## Crystals of three elements: density of states near the Fermi level and maximum atomic spin moment

Listed are 16 crystals of three elements. For each, density of states near the Fermi level and maximum atomic spin moment were calculated with PBEsol, using SIESTA 5.4.2.

| crystal | structure | DOS within 0.2 eV of the Fermi level (states/eV per atom) | max. spin moment of an atom (μB) |
|---|---|---|---|
| V4Co4N | Imm2 | 1.16 | 0.37 |
| BaMoS3 | P6_3/mmc | 0.41 | 1.03 |
| CoRhAs | P-62m | 1.25 | 1.09 |
| Mn3ZnN | Pm-3m | 0.78 | 1.28 |
| Mn3ZnGe2 | P6/mmm | 0.98 | 1.75 |
| Sr2CrO4 | I4/mmm | 0.37 | 1.77 |
| Co3PdPt2 | P4/mmm | 1.16 | 1.86 |
| FeNiB | Ima2 | 0.77 | 1.87 |
| CoPt2Rh | C2/m | 1.41 | 1.96 |
| BaCr2As2 | I4/mmm | 0.80 | 2.05 |
| FeCoCu | P3m1 | 1.08 | 2.15 |
| VMnO4 | Cmmm | 0.46 | 2.60 |
| FeCoNi2 | F-43m | 1.09 | 2.62 |
| FeNiPt2 | P3m1 | 0.96 | 2.80 |
| LaMnZn2 | P4/mmm | 0.76 | 3.35 |
| FeCoO2 | P4/mmm | 0.85 | 3.72 |

Across the listed crystals, maximum atomic spin moment and density of states near the Fermi level vary without a clear connection. Among the crystals listed, maximum atomic spin moment is largest for FeCoO2 and smallest for V4Co4N, with 3.72 μB and 0.37 μB respectively. Maximum atomic spin moment is almost equal for VMnO4 (2.60 μB) and FeCoNi2 (2.62 μB), whereas density of states near the Fermi level is 0.46 states/eV per atom and 1.09 states/eV per atom respectively.